For 9 crystals that contain cadmium, the band gaps were calculated with PBE using VASP 6.6.1, and the results are collected in the table below. The column for the mean atomic mass is derived from the formula of each crystal rather than from the calculations.

```
crystal,structure,mean atomic mass (u),band gap (eV)
Ti2CdSb3,P-4m2,96,0.00
CdSe,zinc blende,96,0.49
ZnCdSe2,R3m,84,0.62
InCd4O,P4/mmm,97,0.00
BeCd2Te3,P4/mmm,103,0.00
Cd2HgS3,Pc,87,0.35
CdH2,CdI2 type,38,1.69
TiCdTe3,cubic perovskite,109,0.00
CdH2,R-3m,38,1.77
```

As a general tendency, rather than a rule, the crystals with a higher mean atomic mass are those with a smaller band gap. CdSe departs from this tendency: its mean atomic mass is higher than that of Cd2HgS3 (96 u against 87 u), yet its band gap is larger (0.49 eV against 0.35 eV).